The following entries cover 13 point defects in crystals that contain arsenic. Their distance to the site's neighbours and change in volume per atom are calculated values, obtained with CHGNet 0.3.0+D3(BJ) in the chgnet package.

```
crystal        crystal structure                                                               defect  mean distance to neighbours (Å)  change in volume (%)
AlInAsP                     P3m1                                           Fe-doped, cell of 36 atoms                           2.1745                 −1.45
Ga5InAs6                      Cm                                                               10% Fe                           2.2367                 −0.90
Al4In3As7                    R3m                                            P-doped, cell of 42 atoms                           2.3627                 −0.72
GaIn3As4                   P-43m                                           Si-doped, cell of 32 atoms                           2.3641                 −0.61
Ga2SbAs                    P-4m2                                            P-doped, cell of 32 atoms                           2.3641                 −0.76
Al2GaAs3                   I-4m2                                                              6.67% S                           2.4069                 −0.95
Hg3AsSe4I                 P6_3mc                                            P-doped, cell of 36 atoms                           2.4281                 −0.71
Ga8As7P                       Pm                                                             12.5% Ge                           2.4710                  0.64
Al3AsP2                     P3m1                                           Sn-doped, cell of 54 atoms                           2.6181                  1.04
GaInAs2                      R3m                                           Sn-doped, cell of 28 atoms                           2.7317                  1.09
Al2GaInSb2As2                 Pm  Sn-doped, +1.2% biaxial strain in the (001) plane, cell of 32 atoms                           2.7571                  0.66
In4AsP3                    P-43m                                           Sn-doped, cell of 32 atoms                           2.7656                  1.10
In2AsP                     P-4m2                                           Te-doped, cell of 32 atoms                           2.8911                  2.27
```

In this table the largest distance to the site's neighbours belongs to Te-doped In2AsP (2.8911 Å) and the smallest to Fe-doped AlInAsP (2.1745 Å). On the whole, the change in volume per atom is larger where the distance to the site's neighbours is larger. Compared with P-doped Al4In3As7, Al2GaAs3 with 6.67% S has the larger distance to the site's neighbours (2.4069 Å against 2.3627 Å) and yet the smaller change in volume per atom (−0.95 % against −0.72 %).